The calculations covered 9 films with (100) faces. They were done in VASP with PBEsol. The table records the electron affinity, surface energy and mean nearest-neighbour distance for each.

| crystal | crystal structure | film | electron affinity (eV) | surface energy (J/m²) | mean nearest-neighbour distance (Å) |
|---|---|---|---|---|---|
| LiCuBr2(100) | Pmn2_1 | 6.0 Å | 2.9 | 0.1 | 2.40 |
| Ag2Se(100) | Cmcm | 9.2 Å | 4.2 | 0.2 | 2.53 |
| AlGa2SbAs2(100) | Imm2 | 8.3 Å | 4.1 | 0.7 | 2.48 |
| Ga2AsN(100) | Pmn2_1 | 7.1 Å | 4.0 | 0.7 | 2.04 |
| Ga5SbAs2P2(100) | I-4m2 | 8.0 Å | 4.1 | 0.7 | 2.41 |
| Ga2In3P5(100) | I-4m2 | 8.0 Å | 4.1 | 0.7 | 2.43 |
| Al2InAsP2(100) | Imm2 | 8.0 Å | 4.2 | 0.8 | 2.39 |
| Ga3As2P(100) | I-4m2 | 5.9 Å | 4.9 | 0.8 | 2.40 |
| Al2GaAs2P(100) | Imm2 | 5.9 Å | 5.1 | 0.9 | 2.40 |

The largest electron affinity belonged to Al2GaAs2P(100). It came to 5.1 eV. The smallest belonged to LiCuBr2(100), at 2.9 eV. A larger electron affinity generally went with a higher surface energy. This was a tendency, not a strict rule. The tendency failed for Ag2Se(100) and AlGa2SbAs2(100). Ag2Se(100) had a larger electron affinity (4.2 eV against 4.1 eV). But its surface energy of 0.2 J/m² was lower than the 0.7 J/m² of AlGa2SbAs2(100).